# Minimum optical phonon frequency, volume per atom and elastic constant C12 of crystals of space group R3m that contain tellurium

We calculated the minimum optical phonon frequency, volume per atom and elastic constant C12 of 14 crystals of space group R3m that contain tellurium with PET-OMat-S, using UPET 0.3.1, and the results are collected in the table.

<table>
<tr><th>crystal</th><th>min. optical phonon at Γ (cm⁻¹)</th><th>volume per atom (Å³)</th><th>C12 (GPa)</th></tr>
<tr><td>CuGeTeS</td><td>56</td><td>19.99</td><td>63</td></tr>
<tr><td>Cd2TeS</td><td>29</td><td>31.04</td><td>31</td></tr>
<tr><td>ZnAlSbTe</td><td>47</td><td>29.90</td><td>29</td></tr>
<tr><td>ZnSnTeSe</td><td>17</td><td>31.85</td><td>28</td></tr>
<tr><td>TiSn3Te4S4</td><td>39</td><td>28.90</td><td>20</td></tr>
<tr><td>Zn3HgTe3Se</td><td>23</td><td>29.85</td><td>28</td></tr>
<tr><td>CdGeTeS</td><td>48</td><td>25.30</td><td>28</td></tr>
<tr><td>Y2Pt2SiTe</td><td>49</td><td>23.16</td><td>71</td></tr>
<tr><td>HgZnTe2</td><td>27</td><td>33.14</td><td>26</td></tr>
<tr><td>ZnCd7Te4S4</td><td>15</td><td>30.23</td><td>31</td></tr>
<tr><td>BeCd4Te4Se</td><td>22</td><td>32.23</td><td>28</td></tr>
<tr><td>ZnCd4Te4Se</td><td>21</td><td>33.65</td><td>27</td></tr>
<tr><td>InAuTe2</td><td>28</td><td>34.88</td><td>43</td></tr>
<tr><td>CuSbTe2</td><td>21</td><td>32.28</td><td>34</td></tr>
</table>

If we compare the volume per atom with the minimum optical phonon frequency, the one generally rises as the other falls, though not in every case. One exception is InAuTe2 compared with ZnCd7Te4S4. Although the volume per atom of InAuTe2 is larger, at 34.88 Å³ against 30.23 Å³, its minimum optical phonon frequency of 28 cm⁻¹ is higher than the 15 cm⁻¹ of ZnCd7Te4S4. ZnAlSbTe and ZnCd7Te4S4 have nearly the same volume per atom, 29.90 Å³ and 30.23 Å³, yet their minimum optical phonon frequencies differ clearly: 47 cm⁻¹ against 15 cm⁻¹.